Data memo: minimum direct gaps of crystals of three elements

The table lists the minimum direct gaps of 12 crystals of three elements, calculated with r2SCAN+D3(BJ) in the unnamed code. Structures: relaxed in advance with r2SCAN, not with the method used for these values. The mean atomic mass is not a calculated result. It follows from the chemical formula.

| crystal | minimum direct gap (eV) | mean atomic mass (u) |
|---|---|---|
| Cd3SeS2 (Imm2) | 1.305 | 80.05 |
| CuBiS2 (Pnma) | 0.880 | 84.16 |
| ZrTiO4 (C2/m) | 3.857 | 33.85 |
| CuSbS2 (Pnma) | 0.987 | 62.36 |
| CdSnO3 (R-3) | 1.899 | 55.82 |
| MgSiP2 (I-42d) | 1.617 | 28.58 |
| ZrPtSn (half-Heusler) | 1.887 | 135.00 |
| ZnCdTe2 (P3m1) | 1.230 | 108.25 |
| LuGaO3 (R3c) | 4.343 | 58.54 |
| YCuS2 (Pnma) | 1.472 | 54.14 |
| Mg4ClF7 (Pm) | 5.136 | 22.14 |
| Ca4ClF7 (Pm) | 6.649 | 27.40 |

The minimum direct gap ranges from 0.880 eV for CuBiS2 to 6.649 eV for Ca4ClF7. The minimum direct gap and the mean atomic mass tend to move in opposite directions. Where the minimum direct gap is larger, the mean atomic mass is mostly lower. Compare ZrPtSn and CuSbS2. The minimum direct gap is 1.887 eV for ZrPtSn and 0.987 eV for CuSbS2, and the mean atomic mass is 135.00 u for ZrPtSn and 62.36 u for CuSbS2. The crystal with the larger minimum direct gap thus has the higher mean atomic mass, against the tendency. Averaged over the 4 crystals that contain sulfur, the minimum direct gap is 1.161 eV. Over the remaining crystals it is 3.327 eV. The minimum direct gap of CdSnO3, 1.899 eV, is close to that of ZrPtSn, 1.887 eV. Their mean atomic masses differ clearly: 55.82 u against 135.00 u.